Electron affinity, ionisation energy and band gap for a set of films with (100) faces

Below, 21 films with (100) faces are compared by their electron affinity, ionisation energy and band gap. Every entry is a calculated result, obtained with PBE+D3(BJ) in CP2K. The structures were not relaxed at the level used here. They were relaxed beforehand with PBEsol.

| crystal | crystal structure | film | electron affinity (eV) | ionisation energy (eV) | band gap (eV) |
|---|---|---|---|---|---|
| GeO2(100) | rutile | 6.6 Å | 6.1 | 8.4 | 2.365 |
| SnSiO4(100) | I-4 | 10.5 Å | 5.5 | 8.1 | 2.573 |
| Al2O3(100) | C2/m | 5.7 Å | 2.8 | 7.2 | 4.374 |
| K2MgCl4(100) | I4/mmm | 4.9 Å | 1.9 | 6.6 | 4.689 |
| Mg2Sn3O8(100) | C2/m | 9.9 Å | 4.1 | 6.6 | 2.518 |
| SrCa2F6(100) | I4/mmm | 5.9 Å | 0.9 | 6.3 | 5.432 |
| LiGaS2(100) | Pna2_1 | 16.4 Å | 3.7 | 6.1 | 2.434 |
| Ga2InN3(100) | Cmc2_1 | 5.0 Å | 4.7 | 5.9 | 1.173 |
| AlGa2P3(100) | I-4m2 | 3.9 Å | 3.7 | 5.8 | 2.045 |
| AlInAg2Se4(100) | I-4 | 15.0 Å | 5.3 | 5.7 | 0.403 |
| GaCu2BS4(100) | I-4 | 5.1 Å | 4.7 | 5.6 | 0.926 |
| Zn2HgSe3(100) | Imm2 | 4.1 Å | 3.7 | 5.6 | 1.874 |
| In5As2P3(100) | I-4m2 | 6.3 Å | 4.6 | 5.1 | 0.471 |
| CuSbS2(100) | Pnma | 12.0 Å | 4.7 | 5.0 | 0.280 |
| Ga3In2As4P(100) | I-4m2 | 8.2 Å | 3.9 | 4.9 | 1.006 |
| Ga2InAs3(100) | Imm2 | 6.1 Å | 4.6 | 4.9 | 0.292 |
| GaIn2As3(100) | I-4m2 | 6.3 Å | 4.6 | 4.8 | 0.251 |
| Si2GeC(100) | Pmn2_1 | 9.9 Å | 4.4 | 4.7 | 0.372 |
| Ga3Sb2As(100) | I-4m2 | 8.4 Å | 4.1 | 4.5 | 0.442 |
| Ge2Sn(100) | C2/m | 12.6 Å, H-capped | 4.1 | 4.4 | 0.255 |
| KAgTe(100) | P4/nmm | 9.4 Å | 2.5 | 3.2 | 0.771 |

- The band gap ranges from 0.251 eV for GaIn2As3(100) to 5.432 eV for SrCa2F6(100).
- In general, the band gap rises with the ionisation energy, though not in every case.
- The tendency does not hold for CuSbS2(100) and KAgTe(100): CuSbS2(100) has the higher ionisation energy, 5.0 eV against 3.2 eV, but a smaller band gap, 0.280 eV against 0.771 eV.
- GeO2(100) and SrCa2F6(100) form a second exception. GeO2(100) has the higher ionisation energy of the two, at 8.4 eV against 6.3 eV. Its band gap, however, is smaller than that of SrCa2F6(100), at 2.365 eV against 5.432 eV.
- The mean band gap is 2.958 eV for the 4 crystals that contain oxygen. It is 1.360 eV for all other crystals in the table.